Volume per atom and formation energy of crystals of space group Fm-3m that contain palladium

Calculated volume per atom and formation energy are given for 11 crystals of space group Fm-3m that contain palladium. The calculations were done with PBEsol in Quantum ESPRESSO 7.5. The mean atomic mass is not a result of the calculations. It follows from the formula.

```
crystal   volume per atom (Å³)  mean atomic mass (u)  formation energy (eV/atom)
Au7Pd                    16.62                 185.7                     −0.0421
PdPt3                    15.00                 172.9                      0.0838
Pd7W                     14.60                 116.1                     −0.0282
MnFePd6                  14.21                  93.7                     −0.1560
Cu6AuPd                  12.45                  85.6                     −0.0785
Co3Pd                    11.80                  70.8                      0.2084
Ni3Pd                    11.65                  70.6                      0.1402
Cs2PdCl6                 29.15                  65.0                     −1.2927
Rb2PdCl6                 26.56                  54.5                     −1.2569
Cs2PdF6                  19.97                  54.0                     −2.1486
K2PdF6                   15.56                  33.2                     −2.1080
```

At the top of the range in volume per atom stands Cs2PdCl6, with 29.15 Å³. At the bottom stands Ni3Pd, with 11.65 Å³. A tendency is seen between formation energy and volume per atom. Where the formation energy is higher, the volume per atom is mostly smaller. PdPt3 is an exception. Its formation energy is higher than that of Cu6AuPd (0.0838 eV/atom against −0.0785 eV/atom). Yet its volume per atom, 15.00 Å³, is larger than that of Cu6AuPd, 12.45 Å³. The same kind of deviation is also seen when Au7Pd is compared with MnFePd6. A higher formation energy is computed for Au7Pd (−0.0421 eV/atom against −0.1560 eV/atom). Even so, a larger volume per atom is computed for Au7Pd (16.62 Å³) than for MnFePd6 (14.21 Å³).